Listed below are 11 crystals of space group Amm2 together with their density of states near the Fermi level and density, as obtained from calculations with PBEsol in CP2K.

```json
[
  {"crystal": "TiWSi4", "DOS within 0.2 eV of the Fermi level (states/eV per atom)": 0.54, "density (g/cm³)": 6.835},
  {"crystal": "TiPtSi4", "DOS within 0.2 eV of the Fermi level (states/eV per atom)": 0.51, "density (g/cm³)": 6.974},
  {"crystal": "LiGaNi3Cu3", "DOS within 0.2 eV of the Fermi level (states/eV per atom)": 0.55, "density (g/cm³)": 8.224},
  {"crystal": "ZrMoSi3Ge", "DOS within 0.2 eV of the Fermi level (states/eV per atom)": 0.40, "density (g/cm³)": 6.231},
  {"crystal": "Ti3CoPd2Ge3", "DOS within 0.2 eV of the Fermi level (states/eV per atom)": 0.83, "density (g/cm³)": 7.860},
  {"crystal": "ScPt2W", "DOS within 0.2 eV of the Fermi level (states/eV per atom)": 0.44, "density (g/cm³)": 15.846},
  {"crystal": "TiWO5", "DOS within 0.2 eV of the Fermi level (states/eV per atom)": 0.10, "density (g/cm³)": 5.756},
  {"crystal": "YZrPt2", "DOS within 0.2 eV of the Fermi level (states/eV per atom)": 0.68, "density (g/cm³)": 11.859},
  {"crystal": "BaCdSn2", "DOS within 0.2 eV of the Fermi level (states/eV per atom)": 0.46, "density (g/cm³)": 5.832},
  {"crystal": "BaCdSi2", "DOS within 0.2 eV of the Fermi level (states/eV per atom)": 0.43, "density (g/cm³)": 4.919},
  {"crystal": "Ta2Cu2P3Cl3", "DOS within 0.2 eV of the Fermi level (states/eV per atom)": 0.44, "density (g/cm³)": 6.601}
]
```

The crystals ScPt2W and BaCdSi2 mark the two ends of the range in density, with 15.846 g/cm³ and 4.919 g/cm³, respectively. Crystals with a higher density of states near the Fermi level tend to have a higher density as well, although the relation is not strict. The trend does not hold for all pairs. The density of states near the Fermi level of TiWSi4 is higher than that of ScPt2W (0.54 states/eV per atom against 0.44 states/eV per atom), but its density is lower (6.835 g/cm³ against 15.846 g/cm³). For the rest of the table the mean density is 6.532 g/cm³, whereas for the 3 crystals that contain platinum it is 11.560 g/cm³.